## Mean nearest-neighbour distance and surface energy of films that contain germanium

Below are 14 films that contain germanium with their mean nearest-neighbour distance and surface energy. All values were calculated with PET-MAD-S 1.6 using UPET 0.3.1.

\begin{tabular}{lrrrr}
\hline
crystal & crystal structure & film & mean nearest-neighbour distance (Å) & surface energy (J/m²) \\
\hline
Ag2GeS3(100) & Cmc2\_1 & 17.5 Å & 2.300 & 0.169 \\
NbGe2(0001) & P6\_222 & 9.1 Å & 2.643 & 1.792 \\
K2GeF6(10-10) & P-3m1 & 19.5 Å & 2.019 & 0.274 \\
VWGe4(110) & C2/m & 6.1 Å & 2.571 & 1.533 \\
GeSnSb2Te5(010) & Cm & 6.2 Å & 2.811 & 0.094 \\
TiGe2(100) & Fddd & 7.5 Å & 2.533 & 1.580 \\
Li2CdGe(110) & Heusler & 6.7 Å & 2.705 & 0.668 \\
NiPdGe(001) & P4/nmm & 18.6 Å & 2.411 & 1.175 \\
MoGe2(001) & Pnma & 12.8 Å & 2.581 & 2.536 \\
Ge3C(11-20) & P3m1 & 5.4 Å & 2.078 & 0.715 \\
K2Au2GeSe4(010) & Fddd & 14.0 Å & 2.599 & 0.227 \\
CuIrGe2(010) & Pnnm & 13.1 Å & 2.467 & 1.249 \\
TiTaSi2Ge2(110) & F222 & 8.4 Å & 2.521 & 2.265 \\
AuGe2(311) & fluorite & 9.3 Å & 2.585 & 0.741 \\
\hline
\end{tabular}

No clear link between mean nearest-neighbour distance and surface energy appears here. Nearly equal mean nearest-neighbour distance does not mean nearly equal surface energy. For MoGe2(001) and K2Au2GeSe4(010) the mean nearest-neighbour distance is 2.581 Å and 2.599 Å, the surface energy 2.536 J/m² and 0.227 J/m². Surface energy ranges from 0.094 J/m² for GeSnSb2Te5(010) to 2.536 J/m² for MoGe2(001).